The table below lists the lattice parameter a, Young's modulus and minimum optical phonon frequency of 6 crystals of space group P-3m1, which I calculated with revPBE in SIESTA.

| crystal | a (Å) | Young's modulus (GPa) | min. optical phonon at Γ (cm⁻¹) |
|---|---|---|---|
| RuMoN2 | 2.91 | 283.01 | -126 |
| ScAlAg2O4 | 3.10 | 110.90 | 39 |
| YIn2N3 | 3.44 | 205.92 | 91 |
| YSc2N3 | 3.31 | 315.91 | 140 |
| AlMoN2 | 2.86 | 477.59 | 217 |
| TiMoN2 | 2.88 | 504.58 | 218 |

Of all entries, TiMoN2 comes out with the highest Young's modulus (504.58 GPa). The lowest Young's modulus is that of ScAlAg2O4, at 110.90 GPa. Sorting by minimum optical phonon frequency roughly sorts by Young's modulus too, since higher minimum optical phonon frequencies tend to come with higher Young's moduli.

ScAlAg2O4 and RuMoN2 go against this. ScAlAg2O4 has the higher minimum optical phonon frequency of the two, 39 cm⁻¹ compared with -126 cm⁻¹, but its Young's modulus, 110.90 GPa, is lower than the 283.01 GPa of RuMoN2. I split the table: the 3 crystals that contain molybdenum average 421.73 GPa in Young's modulus, the remaining ones 210.91 GPa. In the table of phonon frequencies, a negative value stands for an imaginary frequency, and that tells me the structure is not stable in this form.